**Table of band gaps for crystals of space group P4/nmm**

Below are the band gaps of 7 crystals of space group P4/nmm. These were computed, not measured. We used rev-vdW-DF2 as run in CP2K 2026.2. The mean atomic mass came from the formula alone, not from the calculations.

```
crystal   mean atomic mass (u)  band gap (eV)
BaGeF4                      48            4.0
BaGeCl4                     59            3.0
BaGeBr4                     88            2.3
SnS                         75            0.4
SrCu2Sb2                    92            0.0
TaSiSb                     110            0.0
PdMoGe                      92            0.0
```

Down one group of the periodic table, the band gap went down step by step: BaGeF4 4.0 eV, BaGeCl4 3.0 eV, BaGeBr4 2.3 eV. Mean atomic mass and band gap tended to move in opposite directions. A higher mean atomic mass usually came with a smaller band gap. An exception appeared with BaGeBr4. Its mean atomic mass of 88 u exceeded the 75 u of SnS. Its band gap of 2.3 eV was nonetheless larger than that of SnS, which was 0.4 eV. The 3 crystals that contain barium had a mean band gap of 3.1 eV. The others averaged 0.1 eV.